**Table of density and volume per atom for crystals that contain oxygen**

For 9 crystals that contain oxygen I ran Vashishta calculations in LAMMPS. The table shows the resulting density and volume per atom. The mean atomic mass in the table is taken from the formula and is not a calculation result.

| crystal | structure | mean atomic mass (u) | density (g/cm³) | volume per atom (Å³) |
|---|---|---|---|---|
| SiO2 | P3_221 | 20.0 | 2.64 | 12.582 |
| SiO2 | Pccn | 20.0 | 2.46 | 13.541 |
| SiO2 | P4_32_12 | 20.0 | 2.45 | 13.549 |
| SiO2 | C222_1 | 20.0 | 2.31 | 14.368 |
| SiO2 | I-42d | 20.0 | 2.29 | 14.504 |
| SiO2 | R32 | 20.0 | 2.13 | 15.588 |
| SiO2 | P1 | 20.0 | 1.97 | 16.898 |
| SiO2 | I4/mmm | 20.0 | 1.91 | 17.430 |
| SiO2 | P6_522 | 20.0 | 1.87 | 17.804 |

In this table the density and the volume per atom put the crystals in exactly opposite orders.